**Values of mean nearest-neighbour distance and band gap in a set of films that contain tellurium**

Below are PBE values of mean nearest-neighbour distance and band gap for 13 films that contain tellurium, all calculated with VASP.

| crystal | crystal structure | film | mean nearest-neighbour distance (Å) | band gap (eV) |
|---|---|---|---|---|
| Cd2TeSe(11-20) | P3m1 | 6.8 Å | 2.68 | 1.65 |
| ZnTe(10-10) | wurtzite | 7.5 Å | 2.60 | 1.73 |
| Tl6TeO6(0001) | R-3 | 3.7 Å | 2.21 | 3.28 |
| InSbTe3(010) | Cc | 16.3 Å | 2.83 | 0.67 |
| AgSnTeSe(11-20) | R3m | 8.4 Å | 2.69 | 0.25 |
| BiSbTe3(100) | Immm | 4.6 Å | 2.83 | 0.00 |
| MnTe(10-10) | NiAs type | 11.0 Å | 2.81 | 0.00 |
| HgTe(10-10) | P3_121 | 5.5 Å | 2.89 | 0.20 |
| Pb3TeSeS(11-20) | P3m1 | 8.9 Å | 2.86 | 1.22 |
| Mg2BeCd2Te5(11-20) | R3m | 9.0 Å | 2.68 | 1.93 |
| Mg4Te3Se(010) | Cm | 6.8 Å | 2.66 | 2.56 |
| AgSbTe2(11-20) | R-3m | 6.5 Å | 2.92 | 0.00 |
| SnTe(110) | rock salt | 6.8 Å | 3.12 | 0.00 |

- Of all entries, SnTe(110) has the largest mean nearest-neighbour distance, at 3.12 Å, and Tl6TeO6(0001) the smallest mean nearest-neighbour distance, at 2.21 Å.
- Across the table, a larger band gap generally occurs with a smaller mean nearest-neighbour distance.
- The trend does not hold for Pb3TeSeS(11-20) and MnTe(10-10), among others: Pb3TeSeS(11-20) has the larger band gap of the two (1.22 eV against 0.00 eV) but a larger mean nearest-neighbour distance (2.86 Å against 2.81 Å).